Calculated density, lattice parameter a and formation energy of crystals of space group P6_3/mcm that contain tin

For 10 crystals of space group P6_3/mcm that contain tin, the table gives the density, lattice parameter a and formation energy as calculated with PBEsol in GPAW. The mean atomic mass is not a calculated result. It follows from the formula.

\begin{tabular}{lrrrr}
\hline
crystal & density (g/cm³) & a (Å) & formation energy (eV/atom) & mean atomic mass (u) \\
\hline
CuAu2Sn3 & 10.64 & 7.354 & -0.1573 & 135.60 \\
Ti5Sn3 & 6.69 & 7.971 & -0.4320 & 74.43 \\
Hf5CuSn3 & 12.14 & 8.484 & -0.4607 & 145.79 \\
Hf5CoSn3 & 12.15 & 8.510 & -0.4727 & 145.28 \\
Hf5GaSn3 & 12.03 & 8.541 & -0.5643 & 146.48 \\
Zr5Sn3 & 7.66 & 8.426 & -0.6520 & 101.53 \\
Zr5AlSn3 & 7.44 & 8.616 & -0.6828 & 93.25 \\
Zr5GaSn3 & 7.85 & 8.600 & -0.7531 & 98.00 \\
Sc5Sn3 & 5.33 & 8.343 & -0.7597 & 72.61 \\
Y5Sn3 & 6.05 & 8.856 & -0.8380 & 100.08 \\
\hline
\end{tabular}

Y5Sn3 shows the largest lattice parameter a in the table, at 8.856 Å, while CuAu2Sn3 has the smallest, at 7.354 Å. In most cases, a higher formation energy goes together with a smaller lattice parameter a. The tendency does not hold for Hf5GaSn3 and Sc5Sn3. With −0.5643 eV/atom against −0.7597 eV/atom, Hf5GaSn3 has the higher formation energy, yet its lattice parameter a (8.541 Å) is larger than that of Sc5Sn3 (8.343 Å).